This brief covers 12 crystals of space group I4mm. Their density of states near the Fermi level, density, formation energy and mean nearest-neighbour distance, as listed in the table, were calculated with LDA in VASP.

| crystal | DOS within 0.2 eV of the Fermi level (states/eV per atom) | density (g/cm³) | formation energy (eV/atom) | mean nearest-neighbour distance (Å) |
|---|---|---|---|---|
| Cd4SnTe2S3 | 0.21 | 6.6 | −0.410 | 2.68 |
| ZrTi3Ge2 | 0.87 | 6.4 | −0.731 | 2.65 |
| SrRhGe3 | 0.34 | 7.0 | −0.654 | 2.58 |
| LaIrSi3 | 0.32 | 7.8 | −0.911 | 2.52 |
| LaRhSi3 | 0.35 | 6.2 | −0.901 | 2.51 |
| CoCuAg | 1.09 | 10.3 | 0.297 | 2.49 |
| InBiTeO2 | 0.18 | 8.8 | −1.153 | 2.43 |
| CaFe2AsP | 0.44 | 5.9 | −0.888 | 2.35 |
| GaBiTeO2 | 0.19 | 8.7 | −1.089 | 2.32 |
| AlBiTeO2 | 0.10 | 7.6 | −1.543 | 2.24 |
| TiTaNbC3 | 0.32 | 9.4 | −0.779 | 2.15 |
| CaVPbO4 | 0.30 | 7.0 | −2.562 | 2.04 |

Crystals with a higher density of states near the Fermi level tend to have a higher formation energy as well. LaRhSi3 and Cd4SnTe2S3 run against this tendency. The density of states near the Fermi level of LaRhSi3 is higher (0.35 states/eV per atom against 0.21 states/eV per atom), yet its formation energy is lower (−0.901 eV/atom against −0.410 eV/atom). Of the crystals listed, 4 contain tellurium. Their mean density of states near the Fermi level is 0.17 states/eV per atom, while that of the others is 0.50 states/eV per atom.